Calculations with r2SCAN, run in VASP 6.6.1, provide the minimum direct gap, effective hole mass and effective electron mass of the 12 crystals of space group P3m1 below. A separate method, PBE, supplies the relaxed crystal structures used here. The mean atomic mass does not come from the calculations. It follows from the formula.

| crystal | minimum direct gap (eV) | hole mass (mₑ) | mean atomic mass (u) | electron mass (mₑ) |
|---|---|---|---|---|
| Al2SbAs | 0.69 | 0.25 | 63 | 0.12 |
| YGaO3 | 1.65 | 1.48 | 41 | 0.30 |
| YAlGa4N6 | 2.16 | 0.67 | 40 | 0.20 |
| GaInBN3 | 1.04 | 0.47 | 40 | 0.18 |
| YAl2InN4 | 1.82 | 0.72 | 39 | 0.23 |
| ScAlGa2N4 | 2.77 | 0.60 | 33 | 0.24 |
| AlInBN3 | 0.42 | 0.66 | 32 | 0.28 |
| Al3InN4 | 1.73 | 0.74 | 31 | 0.28 |
| Si4SnC5 | 2.77 | 0.59 | 29 | 0.33 |
| AlInB2N4 | 0.93 | 0.66 | 27 | 0.43 |
| Al3BN4 | 4.69 | 0.74 | 18 | 0.35 |
| B2PN | 1.08 | 0.31 | 17 | 0.41 |

The table places AlInB2N4 at the top in effective electron mass with 0.43 mₑ and Al2SbAs at the bottom with 0.12 mₑ. Crystals with a higher mean atomic mass tend to have a smaller effective electron mass, though not in every case.

Against the trend, the effective electron mass of YGaO3 is larger than that of YAl2InN4, 0.30 mₑ against 0.23 mₑ, although its mean atomic mass is higher, 41 u against 39 u. Averaged over the 5 crystals that contain boron, the effective electron mass is 0.33 mₑ. The remaining crystals average 0.24 mₑ.